The table lists the densities of states near the Fermi level of 6 crystals of space group P3m1, calculated with optB86b-vdW in VASP. Atomic positions and cell parameters were taken from earlier relaxations with rVV10. The column of mean atomic masses follows from the formulas and requires no calculation of the crystals.

\begin{tabular}{lrr}
\hline
crystal & DOS within 0.2 eV of the Fermi level (states/eV per atom) & mean atomic mass (u) \\
\hline
GaGe2SbTe5 & 0.341 & 108 \\
TaSi4Ge2C3 & 0.300 & 47 \\
Pt2Si3Sn2C3 & 0.287 & 75 \\
Si4Ge2PbC3 & 0.175 & 50 \\
Si4Ge2SnC3 & 0.233 & 41 \\
NbSi4Ge2C3 & 0.317 & 39 \\
\hline
\end{tabular}

No clear relation between the mean atomic mass and the density of states near the Fermi level is apparent in this table. GaGe2SbTe5 has the highest density of states near the Fermi level of all entries, 0.341 states/eV per atom, while Si4Ge2PbC3 has the lowest density of states near the Fermi level, 0.175 states/eV per atom.